Below are the band gap, mean nearest-neighbour distance, density and formation energy of 7 crystals that contain lithium. All values were calculated with RPBE in GPAW.

```
crystal  structure  band gap (eV)  mean nearest-neighbour distance (Å)  density (g/cm³)  formation energy (eV/atom)
LiNbO3         R3c          3.609                               1.9289            4.359                       -2.44
LiNbO3        Cmcm          3.475                               1.9255            3.302                       -2.39
LiNbO3      P4/mbm          1.752                               2.0728            4.187                       -2.34
LiSi2    CdI2 type          0.000                               2.5312            1.826                        0.06
LiAg2        P-3m1          0.000                               2.8206            6.941                       -0.12
LiAl         Fd-3m          0.000                               2.7799            1.703                       -0.18
LiAl2     fluorite          0.000                               2.6182            1.830                        0.20
```

As a tendency, crystals with a larger band gap showed a lower formation energy. Across the table, the 3 crystals that contain niobium had a mean formation energy of -2.39 eV/atom, and the others one of -0.01 eV/atom. For formation energy, the extremes were LiAl2 at 0.20 eV/atom and LiNbO3 (R3c) at -2.44 eV/atom.